Crystals of space group I-43d, with calculated formation energy, volume per atom and density

The data cover 13 crystals of space group I-43d. Their formation energy, volume per atom and density were computed in VASP at the r2SCAN level. The mean atomic mass was taken from the formula, not from the calculations.

| crystal | formation energy (eV/atom) | mean atomic mass (u) | volume per atom (Å³) | density (g/cm³) |
|---|---|---|---|---|
| Ba4Sb3 | -1.27 | 130.66 | 41.578 | 5.2 |
| Ba4As3 | -1.31 | 110.58 | 35.493 | 5.2 |
| La3Pt3Bi4 | -1.03 | 183.79 | 26.761 | 11.4 |
| La3Pt3Sb4 | -1.21 | 148.90 | 25.369 | 9.7 |
| Ge3As4 | 0.17 | 73.94 | 23.176 | 5.3 |
| La3Pt3As4 | -1.18 | 130.17 | 22.584 | 9.6 |
| La3Pd3As4 | -1.13 | 103.57 | 22.389 | 7.7 |
| Zr3As4 | -1.08 | 81.91 | 19.464 | 7.0 |
| Hf3As4 | -0.91 | 119.31 | 18.959 | 10.4 |
| Zr3P4 | -1.23 | 56.80 | 17.550 | 5.4 |
| La2C3 | -0.39 | 62.77 | 17.202 | 6.1 |
| Hf3P4 | -1.11 | 94.20 | 17.026 | 9.2 |
| Ge3N4 | -0.15 | 39.13 | 11.304 | 5.7 |

Ba4Sb3 has the largest volume per atom, with 41.578 Å³. Ge3N4 has the smallest, with 11.304 Å³. The volume per atom mostly rises with the mean atomic mass. Crystals with a higher mean atomic mass usually show a larger volume per atom. Hf3As4 and Ge3As4 go against this tendency. Hf3As4 has the higher mean atomic mass of the two (119.31 u against 73.94 u). Yet its volume per atom is smaller (18.959 Å³ against 23.176 Å³). In the series La3Pt3As4 22.584 Å³, La3Pt3Sb4 25.369 Å³, La3Pt3Bi4 26.761 Å³, only one element changes, moving down its group. The volume per atom increases every time. Ba4Sb3 and La3Pt3As4 have nearly the same mean atomic mass, at 130.66 u and 130.17 u. Their values of the volume per atom differ clearly, at 41.578 Å³ and 22.584 Å³.